Calculated entropy at 298 K and Poisson's ratio of crystals of space group Cm

For 10 crystals of space group Cm, the entropy at 298 K and Poisson's ratio come from calculations with PET-OMAD-S in UPET 0.3.1. The table collects them.

```
crystal,entropy at 298 K (J/(K·mol of atoms)),Poisson's ratio
Tl2Bi2TeSe3,52.7,0.286
Cd4Te3Se,47.0,0.359
Cd4Te3S,45.5,0.359
MgCdTe2,43.7,0.356
Cd4Se3S,41.9,0.372
Mg3CdTe4,41.6,0.356
Na2In2Se3S,38.7,0.254
Ca2Mg3CdSb4,38.7,0.244
Cd4SeS3,38.3,0.373
MgZnSe2,35.7,0.345
```

No clear link between the Poisson's ratio and the entropy at 298 K appears in these results. Not every crystal here is known to exist. Some are only hypothetical, and the calculations cannot tell which can be made.